**Data set on crystals that contain silicon: volume per atom and Debye temperature**

For 8 crystals that contain silicon, the volume per atom and Debye temperature were computed with PBE using VASP, and the results are collected in the following table.

```
crystal,volume per atom (Å³),elastic Debye temperature (K)
SiSn3 (P-4m2),32.13,238.8
Si3Sn5 (P-43m),29.98,270.4
Mg6SiGe2 (Immm),21.80,473.2
TiSiO4 (Pmma),20.79,460.4
PtSi (Pnma),15.37,318.4
Mg3Si2SnN6 (P31m),11.99,644.3
TiSiSn2O8 (Immm),10.94,642.0
MnSiO4 (Cmmm),8.77,893.6
```

In general, the Debye temperature is lower where the volume per atom is larger. This does not hold for Mg6SiGe2 compared with PtSi. With a larger volume per atom, 21.80 Å³ versus 15.37 Å³, Mg6SiGe2 nonetheless has a higher Debye temperature, 473.2 K versus 318.4 K.